**Data for crystals that contain oxygen: volume per atom and density**

I used SIESTA with PBE+D3 to calculate the volume per atom and density of 8 crystals that contain oxygen. The table collects the results. The mean atomic mass in the table is not a calculated result. It follows from the formula.

| crystal | mean atomic mass (u) | volume per atom (Å³) | density (g/cm³) |
|---|---|---|---|
| Lu2O3 (P-3m1) | 79.6 | 12.86 | 10.275 |
| GeSnO4 (P-42_1m) | 42.6 | 11.34 | 6.234 |
| CaAs2O6 (P-31m) | 31.8 | 12.08 | 4.368 |
| MgZnO2 (Cmmm) | 30.4 | 12.73 | 3.967 |
| CsRb3Na2O6 (Pmm2) | 44.3 | 20.64 | 3.563 |
| CsRb6Na5O12 (Pmm2) | 39.7 | 19.06 | 3.458 |
| Mg2SiO4 (Pnma) | 20.1 | 10.62 | 3.141 |
| CaCO3 (R-3c) | 20.0 | 12.45 | 2.669 |

- In most pairs of crystals, the one with the higher density also has the higher mean atomic mass.
- The tendency does not hold for CaAs2O6 and CsRb3Na2O6. The density of CaAs2O6 is higher (4.368 g/cm³ against 3.563 g/cm³), but its mean atomic mass (31.8 u) is lower than that of CsRb3Na2O6 (44.3 u).
- CsRb3Na2O6 is less dense than CaAs2O6 even though its atoms are heavier. The reason is that they take up more room, with a volume per atom of 20.64 Å³ against 12.08 Å³.
- In this table the highest density belongs to Lu2O3, with 10.275 g/cm³, and the lowest density to CaCO3, with 2.669 g/cm³.